## Computed values of density of states near the Fermi level and substitution energy for point defects in crystals that contain lanthanum

The table below lists the density of states near the Fermi level and substitution energy of 8 point defects in crystals that contain lanthanum, all of which were calculated with r2SCAN in the unnamed plane-wave code.

| crystal | crystal structure | defect | DOS within 0.4 eV of the Fermi level (states/eV per atom) | substitution energy (eV) |
|---|---|---|---|---|
| La2CuO4 | I4/mmm | Cl-doped, cell of 35 atoms | 0.100 | 1.535 |
| La2Zn17 | R-3m | Ca-doped, cell of 38 atoms | 0.264 | 0.940 |
| Sr3LaSi8 | R32 | Ge-doped, cell of 24 atoms | 0.325 | -0.092 |
| La2Al7Cu | P4mm | Ag-doped, cell of 40 atoms | 0.345 | 0.212 |
| LaRhSi | P2_13 | Ge-doped, cell of 24 atoms | 0.414 | 0.245 |
| LaPd2Ge2 | I4/mmm | Sr-doped, cell of 25 atoms | 0.547 | 0.866 |
| La4Se3S | Pm-3m | I-doped, cell of 32 atoms | 0.594 | 2.176 |
| La5Sb3 | P6_3/mcm | Ge-doped, cell of 32 atoms | 0.950 | 1.075 |

Knowing the density of states near the Fermi level of a crystal in this table does not give a clear indication of its substitution energy. Of all the crystals in the table, Ge-doped La5Sb3 has the highest density of states near the Fermi level at 0.950 states/eV per atom, while Cl-doped La2CuO4 has the lowest density of states near the Fermi level at 0.100 states/eV per atom.